Calculated defect formation energy and maximum shift of a host atom of point defects in crystals that contain nitrogen

Below are the calculated defect formation energy and maximum shift of a host atom of 15 point defects in crystals that contain nitrogen. All values were obtained with PET-OMat-S in UPET 0.3.1.

```
crystal     crystal structure                                                                     defect  defect formation energy (eV)  max. shift of a host atom (Å)
Si2GeN4                P2_1/m                                        Si-on-Ge antisite, cell of 28 atoms                        -2.433                          0.090
YSc2InN4                 Pmm2  Sc-on-Y antisite, +2% biaxial strain in the (001) plane, cell of 32 atoms                        -0.299                          0.082
AlIn5N6                  P3m1                                          Li interstitial, cell of 37 atoms                         0.237                          1.236
SiGe2Sn3N8                 Pm                                  N vacancy (site 2 of 8), cell of 27 atoms                         0.837                          0.456
Al2Ga3InN6               P3m1                                           H interstitial, cell of 37 atoms                         0.998                          0.221
Hf3TaNb2N6               P3m1                                 Hf vacancy (site 3 of 3), cell of 47 atoms                         2.664                          0.067
La3InN                  Pm-3m                                               In vacancy, cell of 39 atoms                         2.829                          0.034
Al2GaN3                  P3m1                        N vacancy (next to 1 Al and 3 Ga), cell of 23 atoms                         2.938                          0.068
Ti4CN3                  P-3m1                                  N vacancy (site 2 of 2), cell of 31 atoms                         3.005                          0.068
InAlN2                   R-3m                                        In-on-Al antisite, cell of 28 atoms                         3.297                          0.138
TiMoN2                   P3m1                                  N vacancy (site 1 of 4), cell of 31 atoms                         3.408                          0.033
ZrHf2CN2                 P3m1                         Hf vacancy (next to 3 C and 3 N), cell of 23 atoms                         4.673                          0.112
MgSiN2                  I-42d                                               Mg vacancy, cell of 31 atoms                         5.535                          0.143
AlGa3In4N8                 Cm                                 In vacancy (site 1 of 4), cell of 31 atoms                         5.801                          0.209
AlN                  wurtzite                                           N interstitial, cell of 37 atoms                         7.537                          0.644
```

The N interstitial in AlN shows the highest defect formation energy, 7.537 eV, while the Si-on-Ge antisite in Si2GeN4 shows the lowest defect formation energy, -2.433 eV. The defect formation energy and the maximum shift of a host atom show no clear relation in this table.